**Computed formation energy, mean nearest-neighbour distance and density of crystals of three elements**

Below are formation energy, mean nearest-neighbour distance and density of 11 crystals of three elements, calculated with r2SCAN using the unnamed plane-wave code. Unlike the other columns, the mean atomic mass needs no calculation beyond the formula.

| crystal | structure | formation energy (eV/atom) | mean nearest-neighbour distance (Å) | density (g/cm³) | mean atomic mass (u) |
|---|---|---|---|---|---|
| Li2SnF6 | P321 | −2.96 | 1.9607 | 4.033 | 27.40 |
| Lu2CuO4 | I4/mmm | −2.90 | 2.0712 | 9.675 | 68.21 |
| Li2CO3 | P6_3/mmc | −1.88 | 1.6054 | 2.166 | 12.31 |
| SiPbO4 | F-43m | −1.62 | 1.6740 | 3.446 | 49.88 |
| CdBiO3 | R3 | −1.15 | 2.1737 | 8.513 | 73.88 |
| LuPd2Sn | Heusler | −0.90 | 2.8861 | 11.363 | 126.63 |
| NbMo2N3 | P6_322 | −0.72 | 2.1893 | 8.828 | 54.47 |
| Ti3MoGe2 | P-3m1 | −0.54 | 2.6165 | 6.939 | 64.14 |
| W5Mo3N8 | C2/m | −0.36 | 2.1553 | 13.613 | 82.44 |
| NiPd3Ge4 | Cc | −0.36 | 2.4461 | 8.964 | 83.56 |
| SiGe2Pb3 | P3m1 | 0.29 | 2.7185 | 7.035 | 132.49 |

On the whole, density follows mean atomic mass: where the mean atomic mass is higher, the density tends to be higher. The trend does not hold for SiGe2Pb3 and Lu2CuO4. Although the mean atomic mass of SiGe2Pb3 is higher (132.49 u versus 68.21 u), its density is lower (7.035 g/cm³ versus 9.675 g/cm³). More space per atom accounts for the difference. With 31.27 Å³ per atom against 11.71 Å³ for Lu2CuO4, SiGe2Pb3 ends up less dense, although its atoms are heavier. At the top of the range in density stands W5Mo3N8 with 13.613 g/cm³. At the bottom stands Li2CO3 with 2.166 g/cm³. Close in mean atomic mass, at 82.44 u and 83.56 u, the crystals W5Mo3N8 and NiPd3Ge4 are far apart in density, at 13.613 g/cm³ and 8.964 g/cm³.